The table lists the mean nearest-neighbour distance, density and effective hole mass of 7 crystals of space group Fm-3m, calculated with PBE in Quantum ESPRESSO 7.5.

| crystal | mean nearest-neighbour distance (Å) | density (g/cm³) | hole mass (mₑ) |
|---|---|---|---|
| K3MoI6 | 3.1704 | 3.486 | 2.2 |
| Rb2TeCl6 | 2.8336 | 2.874 | 2.4 |
| Tl3BiF6 | 2.5470 | 6.575 | 0.4 |
| Ba2NbBiO6 | 2.2483 | 6.847 | 0.4 |
| TaPb2BiO6 | 2.2299 | 9.433 | 0.3 |
| Ba2ZrTiO6 | 2.1989 | 6.029 | 1.2 |
| ScPb2AsO6 | 2.0905 | 8.272 | 0.6 |

The density mostly falls as the mean nearest-neighbour distance rises, being lower in crystals whose mean nearest-neighbour distance is larger. The tendency fails for Ba2NbBiO6 compared with Ba2ZrTiO6: mean nearest-neighbour distance 2.2483 Å against 2.1989 Å, yet density 6.847 g/cm³ against 6.029 g/cm³, so its density is higher despite its larger mean nearest-neighbour distance. The mean nearest-neighbour distance ranges from 2.0905 Å for ScPb2AsO6 to 3.1704 Å for K3MoI6. The mean nearest-neighbour distance of TaPb2BiO6 (2.2299 Å) nearly matches that of Ba2ZrTiO6 (2.1989 Å), while the density differs clearly, 9.433 g/cm³ against 6.029 g/cm³.